Using the unnamed code at the rVV10 level, the substitution energy, distance to the site's neighbours and maximum gap near the Fermi level were computed for 7 antimony-doped crystals that contain sulfur, and the table below reports them.

```
crystal       crystal structure                      defect  substitution energy (eV)  mean distance to neighbours (Å)  max. gap near the Fermi level (eV)
Ge4SnTe4S                   R3m  Sb-doped, cell of 30 atoms                     0.773                             2.80                               0.499
W2Mo2Te5Se2S                 Cm  Sb-doped, cell of 24 atoms                     1.098                             2.81                               0.549
WMoS4                     P-6m2  Sb-doped, cell of 24 atoms                     2.810                             2.81                               0.656
GaS                        R-3m  Sb-doped, cell of 52 atoms                     2.387                             2.61                               0.723
MoS2                        R3m  Sb-doped, cell of 48 atoms                     2.411                             2.77                               0.779
BiS2                       C2/m  Sb-doped, cell of 36 atoms                     0.281                             2.76                               0.964
SiS2                     P2_1/c  Sb-doped, cell of 36 atoms                     2.438                             2.53                               1.725
```

The highest substitution energy in this set belongs to Sb-doped WMoS4 (2.810 eV), and the lowest substitution energy belongs to Sb-doped BiS2 (0.281 eV). Sorting the table by substitution energy does not bring the maximum gap near the Fermi level into any recognisable order.